### Mean nearest-neighbour distances of crystals that contain zirconium

The numbers below are calculated, not measured. They give mean nearest-neighbour distances for 8 crystals that contain zirconium, from LDA runs in SIESTA. The mean atomic mass only depends on the formula. It isn't one of the calculated values.

```
crystal     structure  mean atomic mass (u)  mean nearest-neighbour distance (Å)
ZrTe2            Pa-3                   115                               2.8894
Zr3S           P6_322                    76                               2.4386
Zr2Ti2CuAg       P4mm                    75                               2.7380
Zr3O             R-3c                    72                               2.2363
ZrNb3Si4           Pm                    60                               2.5074
Zr5CN4           I4/m                    52                               2.2711
ZrSO           P4/nmm                    46                               2.3460
Zr3TiO8         I-42m                    37                               1.9736
```

Of all these crystals, ZrTe2 has the largest mean nearest-neighbour distance and Zr3TiO8 the smallest. The values are 2.8894 Å and 1.9736 Å. There is a rough trend. A higher mean atomic mass mostly comes with a larger mean nearest-neighbour distance. The trend breaks for Zr3O and ZrSO. Their mean atomic masses are 72 u and 46 u, their mean nearest-neighbour distances 2.2363 Å and 2.3460 Å. So Zr3O has the higher mean atomic mass but a smaller mean nearest-neighbour distance.